# Calculated formation energy and density of states near the Fermi level of crystals that contain tantalum

The following 7 crystals that contain tantalum are shown with formation energy and density of states near the Fermi level. The calculations used r2SCAN+D3(BJ) and were run in GPAW. The mean atomic mass was not calculated with the other values. It is taken from the formula.

| crystal | structure | mean atomic mass (u) | formation energy (eV/atom) | DOS within 0.2 eV of the Fermi level (states/eV per atom) |
|---|---|---|---|---|
| HfTaSnTe6 | P3m1 | 138.2 | −0.4756 | 0.4 |
| TaTeS | R3m | 113.5 | −0.8261 | 0.9 |
| ZrTaSe2S2 | Pm | 82.4 | −1.3883 | 0.4 |
| TaReTe2S2 | P3m1 | 114.4 | −0.4753 | 0.7 |
| TaNbTe2Se2 | P3m1 | 114.5 | −0.7052 | 0.9 |
| TaSeS | R3m | 97.3 | −1.1113 | 0.8 |
| TaSnS4 | P-6m2 | 71.3 | −0.7491 | 0.5 |

Of these crystals, TaReTe2S2 has the highest formation energy, at −0.4753 eV/atom. ZrTaSe2S2 has the lowest formation energy, at −1.3883 eV/atom. In general, the higher the mean atomic mass, the higher the formation energy. One exception is TaSeS against TaSnS4. TaSeS has the higher mean atomic mass (97.3 u against 71.3 u), but its formation energy is lower: −1.1113 eV/atom against −0.7491 eV/atom.